The formation energy, volume per atom and density in this table belong to 13 crystals that contain magnesium and result from calculations with MACE-MPA-0 in MACE. Note the difference in origin: the calculations give the other values, while the formula gives the mean atomic mass.

<table>
<tr><th>crystal</th><th>formation energy (eV/atom)</th><th>mean atomic mass (u)</th><th>volume per atom (Å³)</th><th>density (g/cm³)</th></tr>
<tr><td>CaMg2Bi2 (P-3m1)</td><td>-0.54</td><td>101</td><td>30.71</td><td>5.5</td></tr>
<tr><td>MgAg4Sn (F-43m)</td><td>-0.04</td><td>96</td><td>20.55</td><td>7.7</td></tr>
<tr><td>LiMg3Au2 (P-3m1)</td><td>-0.53</td><td>79</td><td>18.00</td><td>7.3</td></tr>
<tr><td>Mg2ZnPd (Heusler)</td><td>-0.43</td><td>55</td><td>16.72</td><td>5.5</td></tr>
<tr><td>Mg4As2Te (P4/mmm)</td><td>-0.38</td><td>54</td><td>25.34</td><td>3.5</td></tr>
<tr><td>Mg3Cd (P6_3/mmc)</td><td>-0.07</td><td>46</td><td>21.90</td><td>3.5</td></tr>
<tr><td>MgZn2GeO4 (Ima2)</td><td>-1.61</td><td>36</td><td>14.05</td><td>4.3</td></tr>
<tr><td>Mg2TiGeS6 (R3)</td><td>-0.93</td><td>36</td><td>19.51</td><td>3.1</td></tr>
<tr><td>CaMgGe4O10 (P1)</td><td>-2.15</td><td>32</td><td>11.40</td><td>4.7</td></tr>
<tr><td>MgZn5Al3GaO12 (Cm)</td><td>-2.20</td><td>32</td><td>11.07</td><td>4.7</td></tr>
<tr><td>MgSiP2 (R-3m)</td><td>-0.24</td><td>29</td><td>16.58</td><td>2.9</td></tr>
<tr><td>Mg5CuO6 (P2/m)</td><td>-2.42</td><td>23</td><td>9.72</td><td>4.0</td></tr>
<tr><td>SrLi8MgB4O12 (P2/m)</td><td>-2.52</td><td>15</td><td>10.25</td><td>2.5</td></tr>
</table>

In general, a larger volume per atom goes with a higher mean atomic mass in this table. Mg3Cd does not fit this tendency: its volume per atom is larger than that of LiMg3Au2 (21.90 Å³ against 18.00 Å³), yet its mean atomic mass is lower, 46 u against 79 u. Mg4As2Te likewise departs from the pattern when you set it beside MgAg4Sn. Its volume per atom is larger (25.34 Å³ versus 20.55 Å³), but its mean atomic mass is lower, with 54 u against 96 u. Averaged over the 5 crystals that contain oxygen, the volume per atom comes to 11.30 Å³. The other crystals give a mean of 21.16 Å³. Of all entries, CaMg2Bi2 shows the largest volume per atom (30.71 Å³) and Mg5CuO6 the smallest (9.72 Å³).